Listed below are the outward shift of the neighbours and maximum gap near the Fermi level of 7 point defects in crystals that contain magnesium. The numbers come from calculations with r2SCAN as the method and the unnamed code as the code.

```
crystal    crystal structure                                                                        defect  mean outward shift of neighbours (Å)  max. gap near the Fermi level (eV)
MgS                rock salt                                                  Mg vacancy, cell of 31 atoms                                   0.1                                 3.4
Mg5Zn2O7                C2/m                           O vacancy (next to 4 Mg and 2 Zn), cell of 55 atoms                                   0.0                                 2.9
MgZnO2                  Cmmm                                                  Mg vacancy, cell of 31 atoms                                   0.2                                 2.3
MgZn2O3                I-4m2  Mg-on-Zn antisite, −2.4% biaxial strain in the (001) plane, cell of 30 atoms                                   0.0                                 2.1
MgZn7O8                 Amm2                             Mg-on-Zn antisite (site 3 of 4), cell of 32 atoms                                   0.0                                 1.6
MgZnCdTe3               P3m1                                   Te vacancy (next to 4 Mg), cell of 47 atoms                                  −0.3                                 1.3
MgPbTeSe                 R3m                                           Te-on-Mg antisite, cell of 28 atoms                                   0.2                                 0.8
```

In these data the outward shift of the neighbours does not follow the maximum gap near the Fermi level in any evident way. In the maximum gap near the Fermi level column, the top value is found for the Mg vacancy in MgS and the bottom value for the Te-on-Mg antisite in MgPbTeSe, 3.4 eV and 0.8 eV respectively.